**Point defects in crystals that contain carbon: maximum shift of a host atom and density of states near the Fermi level**

Calculated with PBEsol in VASP 6.6.1, the maximum shift of a host atom and density of states near the Fermi level of 9 point defects in crystals that contain carbon are collected in the table below.

```json
[
  {"crystal": "Ti4C3N", "crystal structure": "Pm-3m", "defect": "C-on-N antisite, cell of 32 atoms", "max. shift of a host atom (Å)": 0.01, "DOS within 0.4 eV of the Fermi level (states/eV per atom)": 0.23},
  {"crystal": "Si2GeC", "crystal structure": "R3m", "defect": "Si-on-Ge antisite (site 1 of 2), cell of 32 atoms", "max. shift of a host atom (Å)": 0.04, "DOS within 0.4 eV of the Fermi level (states/eV per atom)": 0.21},
  {"crystal": "TiAlWC", "crystal structure": "P-6m2", "defect": "Al vacancy (next to 6 Al and 6 W), cell of 31 atoms", "max. shift of a host atom (Å)": 0.05, "DOS within 0.4 eV of the Fermi level (states/eV per atom)": 0.45},
  {"crystal": "ZrHfC2", "crystal structure": "P4/nmm", "defect": "C vacancy (next to 1 Hf and 5 Zr), cell of 31 atoms", "max. shift of a host atom (Å)": 0.08, "DOS within 0.4 eV of the Fermi level (states/eV per atom)": 0.21},
  {"crystal": "HfTi2CN2", "crystal structure": "Imm2", "defect": "N vacancy (site 2 of 2), cell of 29 atoms", "max. shift of a host atom (Å)": 0.10, "DOS within 0.4 eV of the Fermi level (states/eV per atom)": 0.34},
  {"crystal": "ZrHfCN", "crystal structure": "P3m1", "defect": "N vacancy, cell of 35 atoms", "max. shift of a host atom (Å)": 0.13, "DOS within 0.4 eV of the Fermi level (states/eV per atom)": 0.31},
  {"crystal": "KAgMo2C2", "crystal structure": "P-6m2", "defect": "Ag-on-C antisite, cell of 24 atoms", "max. shift of a host atom (Å)": 0.40, "DOS within 0.4 eV of the Fermi level (states/eV per atom)": 0.55},
  {"crystal": "Si3C", "crystal structure": "P3m1", "defect": "Si vacancy (site 1 of 9), cell of 35 atoms", "max. shift of a host atom (Å)": 0.68, "DOS within 0.4 eV of the Fermi level (states/eV per atom)": 0.20},
  {"crystal": "TaSiC2", "crystal structure": "P6_3mc", "defect": "Si-on-C antisite (4-fold site), cell of 32 atoms", "max. shift of a host atom (Å)": 0.73, "DOS within 0.4 eV of the Fermi level (states/eV per atom)": 0.35}
]
```

- No clear link between the maximum shift of a host atom and the density of states near the Fermi level appears among these crystals.
- On average, the maximum shift of a host atom is 0.48 Å for the 3 crystals that contain silicon and 0.13 Å for the rest.
- Among these crystals, the Si-on-C antisite in TaSiC2 has the largest maximum shift of a host atom, at 0.73 Å, while the C-on-N antisite in Ti4C3N has the smallest, at 0.01 Å.